Calculations with PBE+D3(BJ) in VASP yield the minimum direct gap and electron affinity of 7 films that contain gallium, which the table collects. The structures entering these calculations are those obtained earlier by relaxation with PBEsol.

| crystal | crystal structure | film | minimum direct gap (eV) | electron affinity (eV) |
|---|---|---|---|---|
| Al2GaSb2As(100) | Imm2 | 8.5 Å | 1.03 | 4.1 |
| Ga2InSb2As(11-20) | P3m1 | 8.6 Å | 0.91 | 3.9 |
| Ga2In3SbAs4(100) | Imm2 | 8.5 Å | 0.76 | 3.9 |
| GaAs(110) | zinc blende | 8.0 Å | 1.25 | 4.0 |
| AlGa2As3(11-20) | P3m1 | 4.0 Å | 1.78 | 3.7 |
| Ga3SbAs2(100) | I-4m2 | 4.1 Å | 0.96 | 3.9 |
| GaP(11-20) | wurtzite | 5.7 Å | 1.51 | 4.6 |

Of the crystals in the table, AlGa2As3(11-20) has the largest minimum direct gap, 1.78 eV, and Ga2In3SbAs4(100) the smallest minimum direct gap, 0.76 eV. No tendency connects the electron affinity with the minimum direct gap among these crystals. Among the crystals, 4 contain antimony. Their minimum direct gaps average 0.92 eV, those of the others 1.51 eV.